The table below lists the gap between filled and empty levels and maximum atomic spin moment of 15 point defects in crystals that contain iodine, all calculated with PBEsol in VASP.

\begin{tabular}{lrrrr}
\hline
crystal & crystal structure & defect & gap between filled and empty levels (eV) & max. spin moment of an atom (μB) \\
\hline
BaNa4S2I2 & P4/mmm & 12.5\% Te & 0.000 & 0.20 \\
Cs2ZrI6 & Fm-3m & 25\% Ba & 0.000 & 0.35 \\
KI & Immm & 25\% Te, −2.25\% biaxial strain in the (110) plane & 0.000 & 0.41 \\
Cs2IBr & I4/mmm & S-doped, −0.8\% biaxial strain in the (001) plane, cell of 32 atoms & 0.000 & 0.47 \\
Cs4ZrHfI12 & R-3m & I vacancy (next to 1 Hf), cell of 35 atoms & 0.000 & 0.23 \\
Cs2Mg2I3Br3 & P-6m2 & Mg vacancy, cell of 29 atoms & 0.000 & 0.26 \\
CsRbIBr & P4/mmm & 25\% Te & 0.000 & 0.42 \\
LiIO3 & P6\_3 & I vacancy, cell of 29 atoms & 0.000 & 0.08 \\
Na3Li3I2Cl4 & P2/m & Cl vacancy (site 1 of 2), cell of 23 atoms & 0.052 & 0.02 \\
Cs2PtIBr3 & Amm2 & Se-doped, cell of 28 atoms & 0.097 & 0.35 \\
ZrPI & – & Zr-on-I antisite, sheet, cell of 36 atoms & 0.117 & 0.35 \\
Na3Ca2LiI2N2 & Fmmm & Sb-doped, cell of 30 atoms & 0.142 & 0.17 \\
LiI & wurtzite & Se-doped, cell of 36 atoms & 0.356 & 0.43 \\
NaI & rock salt & I interstitial, cell of 33 atoms & 0.361 & 0.27 \\
MgI2 & – & Mg-on-I antisite, sheet, cell of 36 atoms & 0.748 & 0.08 \\
\hline
\end{tabular}

Of the crystals in the table, S-doped Cs2IBr had the largest maximum atomic spin moment (0.47 μB) and the Cl vacancy in Na3Li3I2Cl4 the smallest maximum atomic spin moment (0.02 μB). No clear tendency linked the maximum atomic spin moment to the gap between filled and empty levels among these crystals. Mean maximum atomic spin moment: 0.17 μB for the 4 crystals that contain sodium, 0.31 μB for the others.